**Mean nearest-neighbour distance, density of states near the Fermi level and density of crystals of four elements, calculated values**

The following table gives mean nearest-neighbour distance, density of states near the Fermi level and density for 17 crystals of four elements. The values were obtained from LDA calculations performed with SIESTA. The mean atomic mass is not a calculated result but follows directly from the chemical formula.

| crystal | structure | mean nearest-neighbour distance (Å) | DOS within 0.2 eV of the Fermi level (states/eV per atom) | mean atomic mass (u) | density (g/cm³) |
|---|---|---|---|---|---|
| CdSnTeSe | R3m | 2.907 | 0.19 | 109.4 | 6.9 |
| Sn2TeSeS2 | P3m1 | 2.710 | 0.24 | 84.7 | 5.7 |
| TaAlW5Mo | R3m | 2.686 | 0.65 | 152.9 | 16.4 |
| TaCoRhRu | Pmmm | 2.637 | 0.90 | 111.0 | 14.0 |
| AlCuAgPt | Pmmm | 2.616 | 0.36 | 98.4 | 11.8 |
| Al3PtRhIr | P4mm | 2.581 | 0.24 | 95.2 | 11.8 |
| Re2Te2SeS | P3m1 | 2.541 | 0.76 | 123.1 | 10.0 |
| V3ZnCu3Pd | P4mm | 2.523 | 0.64 | 64.4 | 8.7 |
| Al4CoNi2Ag | P4/mmm | 2.480 | 0.49 | 49.0 | 6.7 |
| Pd3PtSiGe3 | Pm | 2.464 | 0.24 | 95.0 | 10.3 |
| AlIn4As3N2 | Cm | 2.290 | 0.10 | 73.9 | 5.8 |
| TiAlMoC | P-3m1 | 2.252 | 0.30 | 45.7 | 5.8 |
| W2MoSiC2 | Amm2 | 2.231 | 0.42 | 86.0 | 12.1 |
| Ti2Ta2NbC5 | R3m | 2.175 | 0.30 | 61.1 | 9.8 |
| SrFeCO2 | P4/mmm | 2.032 | 0.39 | 37.5 | 5.6 |
| MnCoNi2B4 | Pm | 1.933 | 0.44 | 34.3 | 7.5 |
| InBSbN | R3m | 1.884 | 0.12 | 65.3 | 6.4 |

Density and mean atomic mass broadly go together in this set, with a higher density usually matched by a higher mean atomic mass. The tendency does not hold for MnCoNi2B4 compared with Sn2TeSeS2. Although the density of MnCoNi2B4 is higher, 7.5 g/cm³ as opposed to 5.7 g/cm³, its mean atomic mass of 34.3 u is lower than the 84.7 u of Sn2TeSeS2. Although the atoms of Sn2TeSeS2 are heavier, it is the less dense of the two. This follows entirely from the volume per atom, which is 24.80 Å³ for Sn2TeSeS2 against 7.59 Å³ for MnCoNi2B4. For the 3 crystals that contain tantalum, the density averages 13.4 g/cm³. The remaining crystals average 8.2 g/cm³.